Crystals with the wurtzite structure and their lattice parameter c, longitudinal speed of sound, mean nearest-neighbour distance and Young's modulus

For 9 crystals with the wurtzite structure we calculated the lattice parameter c, longitudinal speed of sound, mean nearest-neighbour distance and Young's modulus with SevenNet-l3i5 in SevenNet 0.13.0, and the table collects those values.

```
crystal   c (Å)  longitudinal speed of sound (km/s)  mean nearest-neighbour distance (Å)  Young's modulus (GPa)
MgTe     7.4841                                3.54                               2.8181                  29.19
CdSe     7.1798                                3.43                               2.6882                  36.06
CuI      7.0398                                3.23                               2.6184                  36.88
TaAs     8.5237                                4.47                               2.5581                  93.75
CuBr     6.6059                                3.38                               2.4638                  27.27
AlP      6.3723                                7.78                               2.3812                 105.52
InN      5.7882                                5.40                               2.1851                 133.70
WN       6.4623                                5.33                               2.0050                 203.57
MoN      6.2187                                6.43                               1.9910                 130.59
```

The longitudinal speed of sound spans from 3.23 km/s for CuI up to 7.78 km/s for AlP. If you sort by longitudinal speed of sound, you'll see that the Young's modulus mostly goes up along with it, so a higher longitudinal speed of sound tends to come with a higher Young's modulus. If you compare AlP with WN, it goes against the trend. AlP has the higher longitudinal speed of sound (7.78 km/s against 5.33 km/s), and still its Young's modulus (105.52 GPa) is lower than that of WN (203.57 GPa). Averaged over the 3 crystals that contain nitrogen, the longitudinal speed of sound is 5.72 km/s, while the others come to 4.30 km/s.